## Crystals of four elements: shear modulus, transverse speed of sound and formation energy

The table lists shear modulus, transverse speed of sound and formation energy for 13 crystals of four elements, calculated with PET-OMAD-S in UPET 0.3.1.

```
crystal      structure  shear modulus (GPa)  transverse speed of sound (km/s)  formation energy (eV/atom)
Y6ScGaN8          R-3m                89.75                              3.88                     -1.6483
Hf3Ti2SiC6        P31m                71.88                              3.05                     -0.3677
YCuAsP          P4/nmm                58.69                              3.07                     -0.9624
Mg5TeSeS3           Cm                42.77                              3.46                     -1.2650
Mg4Cu4Sn3Sb      P-43m                37.47                              2.51                     -0.2233
Al2InAs2P        I-4m2                31.56                              2.78                     -0.3748
Sn2Pb2Se3S      I4/mmm                23.00                              1.80                     -0.4851
Ca2LaPC           P4mm                19.98                              2.37                     -0.4254
Sc2BiSbS4           C2                17.88                              1.91                     -1.2497
ZnCd4Se4S           Cm                17.44                              1.78                     -0.5922
ScNbGe2Te8          Cm                17.39                              1.63                     -0.3951
Li2VCuS4         P-42m                 7.34                              1.78                     -0.9476
Li3NbTe3S          R3m                 4.49                              1.14                     -0.7452
```

Sorting the crystals by transverse speed of sound leaves the formation energies without a clear trend. Of the crystals in the table, 3 contain scandium. Their mean formation energy is -1.0977 eV/atom, and that of the others is -0.6389 eV/atom. For the formation energy, the two ends of the table are Y6ScGaN8 at -1.6483 eV/atom and Mg4Cu4Sn3Sb at -0.2233 eV/atom.